### Crystals of the Cu3Au type that contain aluminium: calculated lattice parameter a, bulk modulus and elastic constant C44

Calculated values only: lattice parameter a, bulk modulus and elastic constant C44 of 8 crystals of the Cu3Au type that contain aluminium, obtained with UPET at the PET-MAD-S 1.6 level.

| crystal | a (Å) | bulk modulus (GPa) | C44 (GPa) |
|---|---|---|---|
| Al3Ag | 4.01 | 95 | 32.5 |
| Al3Cu | 3.87 | 100 | 38.6 |
| Al3Ir | 3.84 | 146 | 58.0 |
| YAl3 | 4.25 | 69 | 64.9 |
| Al3Rh | 3.83 | 134 | 74.4 |
| TiAl3 | 3.96 | 96 | 77.6 |
| AlCu3 | 3.65 | 128 | 109.1 |
| AlPt3 | 3.90 | 213 | 111.7 |

Sorting by lattice parameter a puts the crystals roughly, but not strictly, in order of falling bulk modulus. AlPt3 and AlCu3 go against this: AlPt3 has the larger lattice parameter a (3.90 Å against 3.65 Å), yet its bulk modulus is higher, 213 GPa against 128 GPa. At 4.25 Å, the lattice parameter a of YAl3 is the largest in the set, while AlCu3 sits at the bottom with 3.65 Å.